For 7 crystals of space group C222, the minimum direct gaps were calculated with r2SCAN+rVV10, using VASP, and the results are collected in the following table. The calculations were performed on structures previously relaxed with PBE. No calculation is needed for the mean atomic mass, which is determined by the formula of each crystal.

```
crystal,mean atomic mass (u),minimum direct gap (eV)
Cd2HgTe3,135,0.43
Hf3TiO8,59,3.40
Hf2GeO6,58,4.89
Zr2HfTiO8,45,3.40
Si2SnO6,30,3.73
TiSi2O6,22,4.64
Si2CO6,18,6.55
```

On the whole, a higher mean atomic mass is accompanied by a smaller minimum direct gap, though some exceptions occur. The trend does not hold for Hf2GeO6 and Si2SnO6: although Hf2GeO6 has the higher mean atomic mass of the two (58 u against 30 u), its minimum direct gap of 4.89 eV is larger than the 3.73 eV of Si2SnO6. The 3 crystals that contain silicon have a mean minimum direct gap of 4.97 eV, whereas the mean for the others is 3.03 eV.